Calculations with PBE in the unnamed code gave the work function and mean nearest-neighbour distance shown here for 10 single layers.

```
crystal	work function (eV)	mean nearest-neighbour distance (Å)
ReMoS4	4.492	2.40
ZrTaSe4	4.876	2.63
Co2CuI6	4.915	2.63
Ge2TeSe2S	5.259	2.57
CdFeBr4	5.348	2.68
FeCl2	5.463	2.47
TaNbSb2S8	5.580	2.50
Ta4ReS10	5.712	2.45
TiNbS4	6.125	2.47
NbSnS4	6.142	2.52
```

Between work function and mean nearest-neighbour distance there is no evident correlation here. Of all entries, CdFeBr4 has the largest mean nearest-neighbour distance, 2.68 Å, and ReMoS4 the smallest mean nearest-neighbour distance, 2.40 Å.